A table of point defects in crystals that contain sulfur with their maximum atomic spin moment and maximum gap near the Fermi level

In the table, 13 point defects in crystals that contain sulfur appear with their maximum atomic spin moment and maximum gap near the Fermi level. Each value was calculated with HSE06 in VASP. The calculations started from structures that had been relaxed with PBE.

| crystal | crystal structure | defect | max. spin moment of an atom (μB) | max. gap near the Fermi level (eV) |
|---|---|---|---|---|
| HfSeS | – | Se vacancy, sheet, cell of 35 atoms | 0.00 | 1.625 |
| Al2SeS | – | Br-doped, sheet, cell of 36 atoms | 0.01 | 2.214 |
| Al2CS | R3m | P-doped, cell of 64 atoms | 0.01 | 1.296 |
| NaSbSeS | R3m | H interstitial, cell of 29 atoms | 0.06 | 1.126 |
| Ge4Se3S | – | As-doped, sheet, cell of 32 atoms | 0.10 | 1.089 |
| MgZnSeS | P3m1 | H interstitial, cell of 37 atoms | 0.19 | 1.597 |
| Lu2CdS4 | spinel | Lu vacancy, cell of 27 atoms | 0.20 | 1.925 |
| KBiS2 | R-3m | Sb-doped, cell of 28 atoms | 0.24 | 1.177 |
| ScAlGaInS6 | R3 | Sn-doped, cell of 40 atoms | 0.24 | 1.439 |
| Ga2SeS | – | As-doped, sheet, cell of 32 atoms | 0.27 | 1.675 |
| GaS | – | S-on-Ga antisite, sheet, cell of 36 atoms | 0.39 | 1.633 |
| Cr4AlCuS8 | F-43m | C interstitial, cell of 29 atoms | 3.12 | 1.182 |
| MnCr2S4 | spinel | Mn vacancy, cell of 27 atoms | 4.37 | 1.183 |

In this set, the maximum gap near the Fermi level ranged from 1.089 eV for As-doped Ge4Se3S to 2.214 eV for Br-doped Al2SeS. Sorting the crystals by maximum atomic spin moment left their maximum gap near the Fermi level values in no recognisable order.